For 9 oxygen vacancies in crystals that contain oxygen, we calculated the defect formation energy, maximum shift of a host atom and outward shift of the neighbours with MACE-MPA-0 in MACE 0.3.16, and the results are collected below.

```
crystal     crystal structure                                               defect  defect formation energy (eV)  max. shift of a host atom (Å)  mean outward shift of neighbours (Å)
Ti6NO                   P-31c                          O vacancy, cell of 63 atoms                           5.9                            0.0                                 0.025
La2Lu2Y2O9               P3m1   O vacancy (next to 1 Lu and 3 Y), cell of 44 atoms                           5.9                            0.2                                 0.139
Ba2TiNbO6              P4/mmm  O vacancy (next to 1 Nb and 1 Ti), cell of 29 atoms                           5.9                            0.1                                 0.059
MgZnGa4O8               F-43m  O vacancy (next to 3 Ga and 1 Zn), cell of 27 atoms                           5.3                            0.4                                -0.064
ZnGa2O4                spinel                          O vacancy, cell of 27 atoms                           5.1                            0.2                                -0.009
SiGeO4                P-42_1m  O vacancy (next to 2 Ge and 1 Si), cell of 23 atoms                           4.9                            0.7                                -0.182
TiO2                 I4_1/amd                          O vacancy, cell of 29 atoms                           4.7                            0.3                                 0.252
TaHgO3       cubic perovskite                          O vacancy, cell of 39 atoms                           3.7                            0.4                                 0.141
ZnHgO2                   P3m1            O vacancy (4-fold site), cell of 35 atoms                           2.3                            0.6                                 0.094
```

Of all the entries, the O vacancy in SiGeO4 comes out with the largest maximum shift of a host atom (0.7 Å) and the O vacancy in Ti6NO with the smallest maximum shift of a host atom (0.0 Å). There is a general tendency here: where the defect formation energy is higher, the maximum shift of a host atom is usually smaller.

One exception is the O vacancy in SiGeO4 against the O vacancy in TaHgO3: the O vacancy in SiGeO4 has the higher defect formation energy (4.9 eV against 3.7 eV), yet its maximum shift of a host atom is larger, at 0.7 Å compared with 0.4 Å. The mean maximum shift of a host atom is 0.1 Å for the 3 crystals that contain titanium and 0.4 Å for all the others. Defect energies here are for neutral defects, with atoms exchanged with the pure elements.